**Volume per atom, Young's modulus and bulk modulus of crystals of four elements**

The volume per atom, Young's modulus and bulk modulus shown below were not measured but calculated, with MACE-MPA-0 in MACE, for 11 crystals of four elements.

| crystal | structure | volume per atom (Å³) | Young's modulus (GPa) | bulk modulus (GPa) |
|---|---|---|---|---|
| HfZn2GeO6 | R3 | 10.908 | 218.85 | 164.7 |
| Zr2Ti2NbN5 | C2/m | 10.966 | 299.81 | 259.8 |
| Mn2FeCo3Ni6 | Pmm2 | 11.346 | 246.56 | 182.6 |
| MgAlInO4 | Imma | 11.486 | 196.54 | 157.4 |
| MgSi2SnO7 | C2 | 11.633 | 179.09 | 149.6 |
| NaScTa2O6 | Fm-3m | 12.639 | 167.39 | 207.2 |
| CoPtSiGe | Pmc2_1 | 14.177 | 198.22 | 175.1 |
| Ba2GePbO6 | P4/mmm | 14.482 | 174.73 | 118.6 |
| Ti4Pt4Sn3Pb | P-43m | 20.402 | 120.20 | 126.9 |
| Mg4TeSe2S | Pm | 27.887 | 43.02 | 44.0 |
| SrMnPbBi | I4/mmm | 30.111 | 39.44 | 29.8 |

Of all the crystals listed, Zr2Ti2NbN5 has the highest bulk modulus (259.8 GPa) and SrMnPbBi the lowest (29.8 GPa). There is a clear trend between the bulk modulus and the Young's modulus. On the whole, the crystals with a higher bulk modulus also show a higher Young's modulus. We should not expect the rule to hold for every pair. For NaScTa2O6 and HfZn2GeO6, the bulk modulus values are 207.2 GPa and 164.7 GPa, so NaScTa2O6 has the higher one, but the Young's modulus values are 167.39 GPa and 218.85 GPa, and the Young's modulus of NaScTa2O6 is lower. Averaged over the 3 crystals that contain lead, the bulk modulus is 91.8 GPa. For all the other crystals, the average is 167.6 GPa.